# Crystals that contain boron, minimum direct gaps

I calculated the minimum direct gaps of 8 crystals that contain boron with PBE0@PBE in GPAW 26.7.0, and the table below lists the results. I used structures relaxed with rev-vdW-DF2 as input for these calculations. The mean atomic mass is not a result of the calculations. It follows directly from the formula. Whether all of these crystals can be made is not something these calculations show. Some of them have only been proposed on paper.

| crystal | structure | minimum direct gap (eV) | mean atomic mass (u) |
|---|---|---|---|
| BN | P-6m2 | 6.5 | 12.41 |
| AlB3As2N2 | Pmm2 | 2.4 | 29.66 |
| BP | P-6m2 | 1.8 | 20.89 |
| AlBCO | P3m1 | 3.6 | 16.45 |
| B2PN | P-6m2 | 1.4 | 16.65 |
| Al3InB2N6 | Cm | 3.1 | 25.12 |
| InB2N3 | Fmm2 | 4.9 | 29.74 |
| B6AsN5 | R32 | 3.2 | 17.48 |

There is no clear tendency linking the minimum direct gap to the mean atomic mass among these crystals. A similar mean atomic mass does not mean a similar minimum direct gap here: AlB3As2N2 has 29.66 u and 2.4 eV, InB2N3 has 29.74 u and 4.9 eV. The largest minimum direct gap here belongs to BN, at 6.5 eV. At the other end is B2PN, with 1.4 eV.